Data set: crystals that contain tungsten and their formation energy, elastic constant C13, bulk modulus and Young's modulus

We consider 12 crystals that contain tungsten. For each of them, formation energy, elastic constant C13, bulk modulus and Young's modulus were calculated with PET-OMat-S, using UPET 0.3.1.

```
crystal   structure  formation energy (eV/atom)  C13 (GPa)  bulk modulus (GPa)  Young's modulus (GPa)
WGe         WC type                        0.24      186.6               206.3                  208.3
Ru3W2          R-3m                        0.16      180.2               275.4                  286.1
Co3Ni2W2       I4mm                        0.09      182.8               222.9                  215.0
AlW3C2     P6_3/mmc                        0.07      190.9               231.2                  263.5
WMoN2        P4/mmm                        0.02      256.3               367.7                  236.4
WMoC           P3m1                       -0.07      198.6               278.6                  358.2
RuWSi         P-62m                       -0.24      181.6               258.2                  298.2
W5MoN6        P-6m2                       -0.25      258.7               362.0                  358.9
WSi2         I4/mmm                       -0.33      102.6               216.1                  385.4
TaWC           P3m1                       -0.36      196.0               269.2                  327.9
CrWP2          P3m1                       -0.44      162.9               198.5                  318.1
Cr5W2N7       P-6m2                       -0.46      108.2               269.0                  401.8
```

- Look at the column for the Young's modulus. Its largest entry, 401.8 GPa, is that of Cr5W2N7. Its smallest entry, 208.3 GPa, is that of WGe.
- Next we compare the formation energy with the Young's modulus. Crystals with a higher formation energy mostly have a lower Young's modulus.
- An example against the trend is W5MoN6 compared with CrWP2. With -0.25 eV/atom against -0.44 eV/atom, W5MoN6 has the higher formation energy. Its Young's modulus, however, is higher: 358.9 GPa against 318.1 GPa.
- We find the same kind of exception for Ru3W2 and WMoN2. Here Ru3W2 has the higher formation energy, 0.16 eV/atom compared with 0.02 eV/atom. Its Young's modulus should then follow the tendency. Instead, the Young's modulus of Ru3W2 is higher, at 286.1 GPa compared with 236.4 GPa for WMoN2.